Calculated maximum atomic spin moment and gap between filled and empty levels of oxygen interstitials in crystals that contain oxygen

Calculated values of maximum atomic spin moment and gap between filled and empty levels are given below for 13 oxygen interstitials in crystals that contain oxygen. All calculations were performed with PBE in Quantum ESPRESSO 7.5.

```
crystal    crystal structure                            defect  max. spin moment of an atom (μB)  gap between filled and empty levels (eV)
MnGeO3                   R3c  O interstitial, cell of 41 atoms                               4.0                                      0.00
V2Cr2O7                 C2/m  O interstitial, cell of 34 atoms                               2.3                                      0.00
Li4VSbO6                  C2  O interstitial, cell of 37 atoms                               1.4                                      0.18
TaNbO5                  Pmm2  O interstitial, cell of 29 atoms                               1.4                                      1.07
K2TaNbO6               Fm-3m  O interstitial, cell of 31 atoms                               1.3                                      1.16
SrHfO3      cubic perovskite  O interstitial, cell of 41 atoms                               1.0                                      0.44
NaHO                  P2_1/m  O interstitial, cell of 25 atoms                               0.9                                      0.28
LaScNb2O8                I-4  O interstitial, cell of 25 atoms                               0.7                                      0.00
LaAgO2                  R-3m  O interstitial, cell of 29 atoms                               0.7                                      0.53
ZnCoO3                   R-3  O interstitial, cell of 41 atoms                               0.7                                      0.00
BaCuB2O5                  C2  O interstitial, cell of 28 atoms                               0.5                                      0.00
ScInCu2O4               P2/m  O interstitial, cell of 33 atoms                               0.4                                      0.45
AlGaCu2O4               P2/m  O interstitial, cell of 33 atoms                               0.4                                      0.29
```

No clear relation between the maximum atomic spin moment and the gap between filled and empty levels is seen in this table. Among the listed crystals, 3 contain niobium. Their mean gap between filled and empty levels is 0.74 eV, compared with 0.22 eV for the rest.